For 12 crystals that contain arsenic, the table gives the mean nearest-neighbour distance, Young's modulus, elastic constant C12 and elastic constant C13 obtained from r2SCAN calculations in GPAW.

```
crystal              mean nearest-neighbour distance (Å)  Young's modulus (GPa)  C12 (GPa)  C13 (GPa)
LiGa3As2Se2 (P-4m2)                                 2.46                     73         17       35.3
KSnAs (P6_3mc)                                      2.92                     47         19       15.9
Ga2SbAs (P-4m2)                                     2.53                     98         21       43.5
Ga2InSb2As (I-4m2)                                  2.61                     79         21       40.2
B2AsP (P-4m2)                                       2.00                    347         22       71.7
AlIn2As3 (I-4m2)                                    2.55                     86         27       48.7
Al3CuAs2Te2 (P-4m2)                                 2.51                     88         28       50.0
Al3As2P (I-4m2)                                     2.42                    119         32       61.0
In2AsP (P3m1)                                       2.58                     81         46       33.6
AlInAs2 (P3m1)                                      2.51                     89         46       33.2
AlAs (wurtzite)                                     2.46                    110         52       35.4
Y4As2S3 (P-6m2)                                     2.75                     85         58       33.5
```

Among these crystals, KSnAs has the largest mean nearest-neighbour distance, at 2.92 Å, while B2AsP has the smallest, at 2.00 Å. Crystals with a higher Young's modulus mostly have a smaller mean nearest-neighbour distance. With a Young's modulus of 86 GPa, AlIn2As3 exceeds LiGa3As2Se2 (73 GPa) in this respect, yet the mean nearest-neighbour distance of AlIn2As3, 2.55 Å, is larger than that of LiGa3As2Se2, 2.46 Å.